**Crystals of three elements and their band gaps**

We calculated band gaps for 10 crystals of three elements with PBE+D3(BJ), using CP2K, and put the results in the table below. For the structures, we started from ones relaxed with r2SCAN+D3(BJ). The mean atomic mass follows directly from the chemical formula, so no calculation was needed for it.

| crystal | mean atomic mass (u) | band gap (eV) |
|---|---|---|
| AlB7As8 (Pmm2) | 43.9 | 0.00 |
| Ga5InTe6 (Cm) | 102.4 | 0.33 |
| In2SeS (P3m1) | 85.2 | 0.57 |
| Sn3Se4S2 (C2/m) | 81.8 | 0.78 |
| Ga2SeS (P3m1) | 62.6 | 1.14 |
| Al2SeS (P3m1) | 41.2 | 1.18 |
| MgSnO2 (P4mm) | 43.8 | 1.53 |
| MgSnO2 (Imma) | 43.8 | 1.63 |
| AlB7N8 (Pmm2) | 13.4 | 2.36 |
| AlB7N8 (Fmm2) | 13.4 | 3.62 |

- Of all the crystals listed, AlB7N8 (Fmm2) comes out with the largest band gap, 3.62 eV, while AlB7As8 has the smallest, 0.00 eV.
- Mean atomic mass and band gap mostly pull in opposite directions in this table.
- It doesn't hold for In2SeS compared with AlB7As8. Its mean atomic mass is higher (85.2 u against 43.9 u), yet its band gap, at 0.57 eV, is larger than that of AlB7As8, at 0.00 eV.

With PBE+D3(BJ), calculated band gaps usually come out below the measured ones.